The data set covers 8 crystals that contain germanium. For each of them the table gives the elastic constant C12 and maximum zone-centre phonon frequency without LO shift, calculated with PBEsol in the unnamed plane-wave code.

| crystal | C12 (GPa) | max. phonon at Γ, no LO shift (cm⁻¹) |
|---|---|---|
| ScNiGe (P-62m) | 76.48 | 302 |
| Ni5GeAs (P4/mmm) | 135.04 | 309 |
| Ba6SiGeO2 (P4/mmm) | 22.00 | 315 |
| TiVGe (P4/nmm) | 196.69 | 324 |
| Mg4SiGeO8 (F-43m) | 112.03 | 779 |
| GeSnO4 (P-42_1m) | 162.19 | 781 |
| Sr2TiGeO6 (Fm-3m) | 114.94 | 814 |
| CdGeN2 (R-3m) | 50.70 | 900 |

The maximum zone-centre phonon frequency without LO shift is highest for CdGeN2, at 900 cm⁻¹, and lowest for ScNiGe, at 302 cm⁻¹. Knowing the maximum zone-centre phonon frequency without LO shift of a crystal in this table tells little about its elastic constant C12.